Crystals of space group P-1: lattice parameter b and mean nearest-neighbour distance

For 9 crystals of space group P-1, the lattice parameter b and mean nearest-neighbour distance were calculated with rev-vdW-DF2 in Quantum ESPRESSO and are given in the table.

| crystal | b (Å) | mean nearest-neighbour distance (Å) |
|---|---|---|
| PBr2 | 6.71 | 2.27 |
| PCl2 | 6.32 | 2.09 |
| SiPb5O8 | 5.43 | 2.01 |
| Hf4TiSnS12 | 6.87 | 2.51 |
| SbI3Cl8 | 7.10 | 2.46 |
| GePb5O8 | 5.54 | 2.06 |
| NbS3 | 6.76 | 2.27 |
| PdPtSe2S2 | 5.71 | 2.31 |
| SnPb5O8 | 5.87 | 2.15 |

The largest mean nearest-neighbour distance in the table is found for Hf4TiSnS12 (2.51 Å), the smallest for SiPb5O8 (2.01 Å). Crystals with a larger mean nearest-neighbour distance tend to have a larger lattice parameter b as well.

An exception is PdPtSe2S2: its mean nearest-neighbour distance is larger than that of PCl2 (2.31 Å against 2.09 Å), yet its lattice parameter b is smaller (5.71 Å against 6.32 Å). In the series SiPb5O8 2.01 Å, GePb5O8 2.06 Å, SnPb5O8 2.15 Å, one element moves down its group at each step, and the mean nearest-neighbour distance rises each time.